TASK calculations in GPAW 26.7.0 give the effective hole mass and band gap shown below for 8 crystals that contain oxygen. The geometries come from an earlier PBEsol relaxation. The column of mean atomic mass needs no calculation, since the formula fixes it.

| crystal | structure | hole mass (mₑ) | mean atomic mass (u) | band gap (eV) |
|---|---|---|---|---|
| BaGeO3 | Amm2 | 1.4 | 51.6 | 2.183 |
| Li8HfO6 | R-3 | 1.5 | 22.0 | 7.015 |
| ZrHfSiGeO8 | Pm | 1.9 | 41.5 | 3.834 |
| Y2TeO2 | I4/mmm | 0.4 | 67.5 | 2.167 |
| AlGaO3 | R3m | 0.9 | 28.9 | 4.707 |
| SnSiO4 | Cmmm | 1.4 | 35.1 | 3.923 |
| Li8TiO6 | R-3 | 1.4 | 13.3 | 4.306 |
| BaSn2PbO6 | Imm2 | 2.5 | 67.8 | 2.623 |

- A larger band gap mostly goes with a lower mean atomic mass.
- One case against the tendency is Li8HfO6 versus Li8TiO6: band gap 7.015 eV against 4.306 eV, but mean atomic mass 22.0 u against 13.3 u, so the mean atomic mass of Li8HfO6 is higher.
- The largest band gap belongs to Li8HfO6 (7.015 eV), the smallest to Y2TeO2 (2.167 eV).